### Calculated volume per atom, band gap and Debye temperature of crystals that contain germanium

The following table gives calculated values for 7 crystals that contain germanium. The volume per atom, band gap and Debye temperature were computed with rVV10, and all runs were performed with the unnamed code.

| crystal | volume per atom (Å³) | band gap (eV) | elastic Debye temperature (K) |
|---|---|---|---|
| GeS (R3m) | 21.862 | 0.646 | 292 |
| Ge4SeS3 (R3m) | 22.698 | 0.521 | 268 |
| GeSe (NiAs type) | 24.165 | 0.000 | 274 |
| GeSe (R3m) | 24.662 | 0.534 | 237 |
| GeTe (rock salt) | 28.284 | 0.556 | 273 |
| GeTe (R3m) | 29.358 | 0.638 | 207 |
| Ge7SnTe4 (Cm) | 30.206 | 0.000 | 195 |

- The Debye temperature ranges from 195 K for Ge7SnTe4 to 292 K for GeS.
- In general, the larger the volume per atom, the lower the Debye temperature, with some exceptions.
- One departure from the trend concerns GeSe (NiAs type) and Ge4SeS3. With a volume per atom of 24.165 Å³, GeSe (NiAs type) lies above Ge4SeS3 at 22.698 Å³, but its Debye temperature, 274 K, is higher than that of Ge4SeS3, 268 K.